This table holds calculated density and mean nearest-neighbour distance of 15 crystals of space group F-43m. Method: PBEsol, program: the unnamed code. The mean atomic mass follows directly from the composition and was not calculated.

| crystal | density (g/cm³) | mean nearest-neighbour distance (Å) | mean atomic mass (u) |
|---|---|---|---|
| K2InBO4 | 3.498 | 1.9974 | 33 |
| Mg4SiSnO8 | 4.231 | 1.8726 | 27 |
| Ga8SbP7 | 4.413 | 2.3725 | 56 |
| Ga8Sb7P | 5.458 | 2.5640 | 90 |
| Cu8SeSO2 | 5.552 | 1.8846 | 54 |
| Ga7InSb8 | 5.579 | 2.6593 | 99 |
| Ga2AsN | 5.583 | 2.1141 | 57 |
| Li2AgSb | 5.766 | 2.8345 | 61 |
| Cu8SeO3 | 5.902 | 1.8767 | 53 |
| NbMnAlCo | 7.636 | 2.5463 | 58 |
| TiAlCuW | 9.276 | 2.6559 | 81 |
| EuHfAgWO6 | 9.353 | 2.1275 | 72 |
| TiCu4Ir | 11.132 | 2.4868 | 82 |
| TiTaRuW | 13.959 | 2.7075 | 128 |
| LiAu5 | 14.900 | 2.8477 | 165 |

The density and the mean atomic mass tend to rise together: a higher density mostly comes with a higher mean atomic mass. Cu8SeO3 does not fit this trend. Its density is higher than that of Ga8Sb7P (5.902 g/cm³ against 5.458 g/cm³), yet its mean atomic mass is lower (53 u against 90 u). Density is mean atomic mass over volume per atom. For Ga8Sb7P the mass is larger, but the volume, 27.40 Å³ against 14.90 Å³ for Cu8SeO3, is larger still. So Ga8Sb7P is less dense. A further exception: NbMnAlCo has a higher density than Ga7InSb8, 7.636 g/cm³ against 5.579 g/cm³, but its mean atomic mass is lower, 58 u against 99 u. The less dense crystal is Ga7InSb8, despite its heavier atoms. Its volume per atom of 29.34 Å³, against 12.71 Å³ for NbMnAlCo, outweighs the extra mass. Of all crystals here, LiAu5 has the highest density and K2InBO4 the lowest. Among the 3 crystals that contain titanium, the mean density is 11.456 g/cm³. Among the others it is 6.489 g/cm³.